### A table of band gaps for crystals of space group Pmc2_1

The values in the following table, the band gaps of 8 crystals of space group Pmc2_1, were obtained from SCAN calculations in VASP 6.6.1. The calculations use crystal structures that had already been relaxed with another method, r2SCAN. The mean atomic mass in the table is not a result of the calculations but follows directly from the formula.

| crystal | mean atomic mass (u) | band gap (eV) |
|---|---|---|
| HgGeH2O4 | 42.40 | 0.72 |
| Rh2SiGe | 76.63 | 0.00 |
| Ti2SiGe | 49.11 | 0.00 |
| Nb3BC | 60.31 | 0.00 |
| Pt2SiGe | 122.72 | 0.00 |
| HgSnH2O4 | 48.16 | 0.54 |
| HgSiH2O4 | 36.84 | 1.06 |
| Si3Ge | 39.22 | 0.47 |

Crystals with a higher mean atomic mass tend to have a smaller band gap. HgGeH2O4 and Si3Ge provide a counterexample. The mean atomic mass of HgGeH2O4 is higher (42.40 u against 39.22 u), but the band gap of HgGeH2O4 is larger (0.72 eV against 0.47 eV). Although the mean atomic mass of Ti2SiGe (49.11 u) is close to that of HgSnH2O4 (48.16 u), their band gaps differ clearly: 0.00 eV against 0.54 eV.